### Formation energy and shear modulus across a set of crystals that contain sulfur

The table lists formation energy and shear modulus for 7 crystals that contain sulfur. All values were calculated with PBE+D3(BJ) in VASP.

```json
[
  {"crystal": "ReTeS (P-6m2)", "formation energy (eV/atom)": -0.059, "shear modulus (GPa)": 22.76},
  {"crystal": "SeS5 (P1)", "formation energy (eV/atom)": -0.061, "shear modulus (GPa)": 9.74},
  {"crystal": "GeSeS (P-3m1)", "formation energy (eV/atom)": -0.235, "shear modulus (GPa)": 20.55},
  {"crystal": "PtSnS4 (P2/m)", "formation energy (eV/atom)": -0.511, "shear modulus (GPa)": 30.32},
  {"crystal": "WMoSe2S2 (P3m1)", "formation energy (eV/atom)": -0.785, "shear modulus (GPa)": 46.04},
  {"crystal": "WMo3S8 (P-6m2)", "formation energy (eV/atom)": -0.992, "shear modulus (GPa)": 46.68},
  {"crystal": "Hf4TeSe6S (P3m1)", "formation energy (eV/atom)": -1.313, "shear modulus (GPa)": 24.94}
]
```

The data show an inverse tendency. A higher shear modulus generally comes with a lower formation energy. The tendency does not hold for every pair. For WMoSe2S2, the shear modulus is higher than for Hf4TeSe6S (46.04 GPa and 24.94 GPa), but the formation energy is higher (-0.785 eV/atom and -1.313 eV/atom). For ReTeS, the formation energy is -0.059 eV/atom. No other crystal in the table reaches this value. At the other end, Hf4TeSe6S has the lowest formation energy, -1.313 eV/atom.